# Calculated change in volume per atom and maximum atomic spin moment of point defects in crystals that contain rubidium

The table below gives the change in volume per atom and maximum atomic spin moment of 12 point defects in crystals that contain rubidium, all calculated with r2SCAN in VASP 6.6.1.

| crystal | crystal structure | defect | change in volume (%) | max. spin moment of an atom (μB) |
|---|---|---|---|---|
| RbNa2BO3 | Pmmn | Si-doped, cell of 28 atoms | 4.719 | 0.16 |
| Rb2TeSe4 | C2/m | 25% Nb | 2.842 | 0.75 |
| Rb3Cr2Cl9 | P6_3/mmc | Br-doped, cell of 28 atoms | 1.080 | 2.93 |
| Rb3NbO8 | I-42m | N-doped, cell of 24 atoms | 1.031 | 0.50 |
| Rb2MoO4 | C2/m | N-doped, cell of 28 atoms | 0.882 | 0.55 |
| Rb2PtCl4 | P4/mmm | Au-doped, cell of 28 atoms | 0.761 | 0.43 |
| RbSO2F | P2_1/m | 12.5% H | -0.410 | 0.37 |
| RbCdF3 | cubic perovskite | Ag-doped, cell of 35 atoms | -0.464 | 0.56 |
| Rb2Pd3Se4 | Fddd | Fe-doped, cell of 36 atoms | -0.594 | 2.17 |
| Rb2NaFeF6 | Fm-3m | K-doped, cell of 40 atoms | -0.694 | 4.26 |
| Rb2Sn2O3 | R-3m | 25% Bi | -1.183 | 0.17 |
| RbBr | rock salt | 25% S | -1.970 | 0.55 |

The values give no sign of a systematic link between the change in volume per atom and the maximum atomic spin moment. The maximum atomic spin moment ranges from 0.16 μB for Si-doped RbNa2BO3 to 4.26 μB for K-doped Rb2NaFeF6.